Values of outward shift of the neighbours, maximum shift of a host atom and defect formation energy are given for 12 germanium vacancies. They were obtained from PET-OMat-S calculations run in UPET 0.3.1.

| crystal | crystal structure | defect | mean outward shift of neighbours (Å) | max. shift of a host atom (Å) | defect formation energy (eV) |
|---|---|---|---|---|---|
| Si3GeC2 | P3m1 | Ge vacancy, cell of 23 atoms | -0.101 | 2.254 | -0.39 |
| Ge4SnTe4S | Cm | Ge vacancy (next to 3 Te), cell of 29 atoms | 0.071 | 0.579 | 0.14 |
| PdPt3Si3Ge | Pm | Ge vacancy, cell of 31 atoms | -0.035 | 0.109 | 0.86 |
| WSiGe | I4mm | Ge vacancy, cell of 26 atoms | -0.012 | 0.175 | 1.67 |
| GeAsSe | – | Ge vacancy (site 1 of 2), sheet, cell of 23 atoms | -0.583 | 1.015 | 2.09 |
| Ge9Sn | R3m | Ge vacancy (site 8 of 9), cell of 29 atoms | -0.258 | 0.390 | 2.35 |
| SiGe13 | R3m | Ge vacancy (site 4 of 13), cell of 41 atoms | -0.272 | 0.289 | 2.44 |
| SiGe3 | R-3m | Ge vacancy (site 2 of 3), +1% biaxial strain in the (0001) plane, cell of 31 atoms | -0.155 | 0.292 | 2.45 |
| HfFeGe | P-62m | Ge vacancy (next to 6 Fe and 3 Hf), cell of 26 atoms | -0.129 | 0.432 | 2.62 |
| Si7Ge | P-43m | Ge vacancy, cell of 31 atoms | -0.293 | 0.293 | 3.66 |
| Si3Ge3N8 | Pm | Ge vacancy (site 2 of 3), cell of 27 atoms | 0.080 | 0.223 | 8.77 |
| Cd2GeSnO6 | R3 | Ge vacancy, cell of 39 atoms | 0.145 | 0.534 | 10.27 |

Sorting by outward shift of the neighbours does not bring the values of maximum shift of a host atom into any recognizable order. The outward shift of the neighbours is largest for the Ge vacancy in Cd2GeSnO6 and smallest for the Ge vacancy in GeAsSe, at 0.145 Å and -0.583 Å respectively.

Defects: neutral. Reference for exchanged atoms: the pure elements.